The table below lists the defect formation energy, outward shift of the neighbours and maximum gap near the Fermi level of 6 silicon vacancies, all of which were calculated with LDA in GPAW.

| crystal | crystal structure | defect | defect formation energy (eV) | mean outward shift of neighbours (Å) | max. gap near the Fermi level (eV) |
|---|---|---|---|---|---|
| Si3As4 | P-43m | Si vacancy, cell of 27 atoms | 1.1 | -0.6 | 0.333 |
| SiGeSe2S2 | C2 | Si vacancy, cell of 29 atoms | 3.4 | -0.5 | 0.903 |
| SiC | zinc blende | Si vacancy, cell of 53 atoms | 7.4 | 0.2 | 0.508 |
| Si9Ge3N16 | P1 | Si vacancy (site 8 of 9), cell of 27 atoms | 10.0 | 0.5 | 2.033 |
| Si5GeN8 | Pm | Si vacancy (site 3 of 5), cell of 27 atoms | 11.2 | 0.4 | 3.470 |
| Si3GeO8 | C2 | Si vacancy (site 2 of 2), cell of 23 atoms | 15.6 | -0.3 | 2.537 |

Crystals with a higher defect formation energy tend to have a larger maximum gap near the Fermi level as well, although the trend is not strict. Not all crystals follow the trend, as the Si vacancy in SiC and the Si vacancy in SiGeSe2S2 show. The defect formation energy is higher for the Si vacancy in SiC (7.4 eV versus 3.4 eV), but the maximum gap near the Fermi level of the Si vacancy in SiC, 0.508 eV, is smaller than that of the Si vacancy in SiGeSe2S2, 0.903 eV. Within the table, the Si vacancy in Si3GeO8 has the highest defect formation energy, at 15.6 eV, while the Si vacancy in Si3As4 has the lowest, at 1.1 eV. All defects considered are neutral, with energies given for atoms exchanged with the pure elements.